## Reading a table of band gaps for crystals that contain oxygen

We calculated the band gaps of 14 crystals that contain oxygen with HSE06@PBE, running the calculations in GPAW 26.7.0. The table gathers the results. Before these calculations, the crystal structures had been relaxed with a different method, PBE. Unlike the other values, the mean atomic mass is simply worked out from the formula of each crystal.

| crystal | band gap (eV) | mean atomic mass (u) |
|---|---|---|
| Rb2PbO3 (Cmc2_1) | 2.61 | 71 |
| CdHClO (P6_3mc) | 3.84 | 41 |
| Al4GeO8 (C2/m) | 5.54 | 24 |
| HfO2 (rutile) | 5.74 | 70 |
| Zn3CdO4 (P3m1) | 1.68 | 47 |
| HfZn2SiO6 (R3) | 5.09 | 43 |
| HfO2 (P2_1/c) | 5.86 | 70 |
| CsNbO3 (Amm2) | 5.58 | 55 |
| ZnAl4CdO8 (F-43m) | 4.75 | 30 |
| Si3SnO8 (P2/m) | 4.65 | 28 |
| YNbO4 (Cmmm) | 4.23 | 41 |
| Na2TaNbO6 (R-3) | 4.10 | 42 |
| KPd2O3 (R-3m) | 1.67 | 50 |
| Y3TaO7 (Cmmm) | 5.24 | 51 |

Plotting band gap against mean atomic mass for these crystals would give no clear trend. A mean band gap of 5.56 eV for the 3 crystals that contain hafnium stands against 3.99 eV for all the others.